Here are 10 crystals that contain tungsten together with their density and mean nearest-neighbour distance. These values are calculated, not measured: the method is MACE-MPA-0, and the program is MACE. The mean atomic mass needs no calculation of the electronic structure. The formula is enough to give it.

```
crystal           density (g/cm³)  mean nearest-neighbour distance (Å)  mean atomic mass (u)
MgWO4 (I4_1/amd)              5.6                               1.8540                  45.4
TiAl2W (Pmmm)                 7.7                               2.6935                  71.4
AlWAs2 (P3m1)                 8.3                               2.6016                  90.2
ZrWMo2N4 (P2/m)              10.2                               2.1833                  65.4
ZrWC2 (Pmm2)                 10.7                               2.2189                  74.8
WMo3N4 (P2/m)                11.0                               2.1723                  66.0
CrWN2 (P-6m2)                11.7                               2.1158                  66.0
TaWMo2 (Cmm2)                14.1                               2.7296                 139.2
NbW2 (CdI2 type)             14.9                               2.7100                 153.5
TaWN2 (Amm2)                 15.8                               2.1799                  98.2
```

- Comparing the columns, crystals with a higher mean atomic mass mostly have a higher density as well.
- A departure from this is found for AlWAs2 and CrWN2. Although the mean atomic mass of AlWAs2 is higher (90.2 u versus 66.0 u), its density is lower (8.3 g/cm³ versus 11.7 g/cm³).
- AlWAs2 has heavier atoms than CrWN2, yet it is less dense. Each atom simply takes up more room, 18.0 Å³ compared with 9.3 Å³.
- The highest density in the table belongs to TaWN2 (15.8 g/cm³). The lowest belongs to MgWO4 (5.6 g/cm³).